Elastic constant C12, lattice parameter a, longitudinal speed of sound and Poisson's ratio of crystals with the cubic perovskite structure from calculation

All values of elastic constant C12, lattice parameter a, longitudinal speed of sound and Poisson's ratio in the table refer to 11 crystals with the cubic perovskite structure and were computed with UPET at the PET-OMat-S level.

```
crystal  C12 (GPa)  a (Å)  longitudinal speed of sound (km/s)  Poisson's ratio
BaPbO3          50  4.352                                 4.8            0.244
NaTaO3          72  3.979                                 7.1            0.262
CsBaI3           3  6.791                                 2.1            0.354
TlBiO3          48  4.323                                 4.1            0.276
KCaF3           20  4.480                                 5.7            0.277
RbBiO3          20  4.339                                 4.9            0.190
TlGeI3          10  5.923                                 2.6            0.299
CsCaF3          25  4.582                                 4.6            0.259
RbCaF3          22  4.516                                 5.0            0.269
CsHgCl3         18  5.400                                 3.0            0.326
BaNbO3          90  4.152                                 6.5            0.277
```

- In general, a larger lattice parameter a goes along with a lower elastic constant C12 in this set.
- This trend does not hold for every pair, however. Of CsCaF3 and RbBiO3, CsCaF3 has the larger lattice parameter a (4.582 Å against 4.339 Å), yet its elastic constant C12 (25 GPa) is higher than that of RbBiO3 (20 GPa).
- Replacing one element by its heavier group neighbour raises the lattice parameter a at each step of the series KCaF3 4.480 Å, RbCaF3 4.516 Å, CsCaF3 4.582 Å.